All entries are calculated values: the lattice parameter a and maximum zone-centre phonon frequency without LO shift of 9 crystals with the rock-salt structure, computed with MACE-MPA-0 using MACE.

\begin{tabular}{lrr}
\hline
crystal & a (Å) & max. phonon at Γ, no LO shift (cm⁻¹) \\
\hline
CsBr & 7.3383 & 72.40 \\
SmBi & 6.4458 & 109.58 \\
KCl & 6.3962 & 124.83 \\
CeTe & 6.3615 & 146.63 \\
SrSe & 6.2990 & 128.32 \\
MgTe & 5.9875 & 106.62 \\
ZrB & 4.9202 & 229.95 \\
TmN & 4.8045 & 225.69 \\
HfO & 4.5236 & 331.98 \\
\hline
\end{tabular}

- The lattice parameter a ranges from 4.5236 Å for HfO to 7.3383 Å for CsBr.
- A higher maximum zone-centre phonon frequency without LO shift is, for most entries, accompanied by a smaller lattice parameter a.
- KCl and MgTe run counter to this tendency. With 124.83 cm⁻¹, KCl has a higher maximum zone-centre phonon frequency without LO shift than MgTe with 106.62 cm⁻¹, but a larger lattice parameter a: 6.3962 Å compared with 5.9875 Å.